The following table holds calculated minimum direct gaps for 15 crystals of space group P4/nmm. The calculations used PBE and were run in CP2K. The structures entering these calculations are those obtained earlier by relaxation with PBEsol. Mean atomic masses are given by the formula of each crystal and are not calculated results.

```
crystal     mean atomic mass (u)  minimum direct gap (eV)
CaClF                      31.51                      5.6
SrClF                      47.36                      6.0
BaHCl                      57.93                      3.2
BaSrZrHfO6                 59.07                      3.4
SrZnAsF                    61.73                      0.8
BaSrHfSnO6                 61.81                      2.4
BaClF                      63.93                      5.4
BaLiTeF                    72.72                      2.6
LaAgSO                     73.71                      1.4
BaZnAsF                    74.16                      0.3
LaCuSeO                    74.36                      1.7
PbClF                      87.22                      3.5
RbTlO                     101.95                      1.0
AgBiTeO                   115.11                      0.5
Bi2Se2O                   118.38                      0.7
```

- In most cases, where the mean atomic mass is higher, the minimum direct gap is smaller.
- PbClF and SrZnAsF depart from this pattern. The mean atomic mass is higher for PbClF (87.22 u) than for SrZnAsF (61.73 u), yet the minimum direct gap of PbClF, at 3.5 eV, is larger than the 0.8 eV found for SrZnAsF.
- BaLiTeF and BaZnAsF have nearly the same mean atomic mass, 72.72 u and 74.16 u, but clearly different minimum direct gap: 2.6 eV against 0.3 eV.

These calculations leave open whether all the crystals can be made, and a number of them exist only on paper.